Table of Fermi velocity and density of states near the Fermi level for crystals of two elements

For this table I ran FLEUR with WC+SOC on 12 crystals of two elements and took their Fermi velocity and density of states near the Fermi level from the output. The crystal structures I started from were relaxed with PBE.

```json
[
  {"crystal": "CuW (P4/mmm)", "mean Fermi velocity (×10⁵ m/s)": 4.8, "DOS within 0.2 eV of the Fermi level (states/eV per atom)": 0.808},
  {"crystal": "CrRe2 (P-3m1)", "mean Fermi velocity (×10⁵ m/s)": 4.0, "DOS within 0.2 eV of the Fermi level (states/eV per atom)": 1.090},
  {"crystal": "WMo (Cmmm)", "mean Fermi velocity (×10⁵ m/s)": 7.5, "DOS within 0.2 eV of the Fermi level (states/eV per atom)": 0.533},
  {"crystal": "LaAg (CsCl type)", "mean Fermi velocity (×10⁵ m/s)": 4.5, "DOS within 0.2 eV of the Fermi level (states/eV per atom)": 1.072},
  {"crystal": "ZnAg (CsCl type)", "mean Fermi velocity (×10⁵ m/s)": 14.4, "DOS within 0.2 eV of the Fermi level (states/eV per atom)": 0.253},
  {"crystal": "AlRu (CsCl type)", "mean Fermi velocity (×10⁵ m/s)": 5.4, "DOS within 0.2 eV of the Fermi level (states/eV per atom)": 0.795},
  {"crystal": "HfN (rock salt)", "mean Fermi velocity (×10⁵ m/s)": 10.6, "DOS within 0.2 eV of the Fermi level (states/eV per atom)": 0.306},
  {"crystal": "MgAg (CsCl type)", "mean Fermi velocity (×10⁵ m/s)": 12.8, "DOS within 0.2 eV of the Fermi level (states/eV per atom)": 0.291},
  {"crystal": "GaSe (NiAs type)", "mean Fermi velocity (×10⁵ m/s)": 7.8, "DOS within 0.2 eV of the Fermi level (states/eV per atom)": 0.304},
  {"crystal": "AgW (Cmmm)", "mean Fermi velocity (×10⁵ m/s)": 5.1, "DOS within 0.2 eV of the Fermi level (states/eV per atom)": 0.697},
  {"crystal": "LiAg (CsCl type)", "mean Fermi velocity (×10⁵ m/s)": 10.2, "DOS within 0.2 eV of the Fermi level (states/eV per atom)": 0.289},
  {"crystal": "LiAg2 (P-3m1)", "mean Fermi velocity (×10⁵ m/s)": 10.9, "DOS within 0.2 eV of the Fermi level (states/eV per atom)": 0.285}
]
```

There is a loose tendency for crystals with a higher Fermi velocity to have a lower density of states near the Fermi level. I'd point out AlRu and AgW as a counterexample. AlRu has a Fermi velocity of 5.4 ×10⁵ m/s and AgW one of 5.1 ×10⁵ m/s, while their densities of states near the Fermi level are 0.795 states/eV per atom and 0.697 states/eV per atom, so the density of states near the Fermi level of AlRu is higher.

I get the highest Fermi velocity for ZnAg (14.4 ×10⁵ m/s) and the lowest Fermi velocity for CrRe2 (4.0 ×10⁵ m/s). Split by whether they contain tungsten, the crystals give mean Fermi velocities of 5.8 ×10⁵ m/s (those 3) and 9.0 ×10⁵ m/s (the rest).